**Computed ionisation energy, minimum direct gap and electron affinity for a set of sheets that contain tellurium**

For 8 sheets that contain tellurium, the ionisation energy, minimum direct gap and electron affinity were calculated with LDA in CP2K and are given in the table.

```
crystal,form,ionisation energy (eV),minimum direct gap (eV),electron affinity (eV)
Bi4Te3S3,2 layers,5.274,0.36,5.228
Bi5SbTe9,2 layers,5.157,0.52,4.678
Sb2Te3,3 layers,4.886,0.26,4.628
Bi2Te2S,single layer,5.534,1.25,4.624
BiAs3Te4Se2,single layer,5.081,0.96,4.410
MoTe2,"turned 180°, Te over Mo",4.956,1.11,4.045
Al2TeSe,3 layers,5.185,1.64,4.024
Mo2Te3Se,2 layers,4.680,1.08,3.926
```

The largest minimum direct gap in the table belongs to Al2TeSe (1.64 eV), the smallest to Sb2Te3 (0.26 eV). The tendency is clear but not strict: a larger electron affinity usually means a smaller minimum direct gap. Bi2Te2S goes against this: its electron affinity is larger than that of Mo2Te3Se (4.624 eV against 3.926 eV), yet its minimum direct gap is larger (1.25 eV against 1.08 eV). For the 3 crystals that contain selenium, the mean minimum direct gap is 1.23 eV, against 0.70 eV for the others.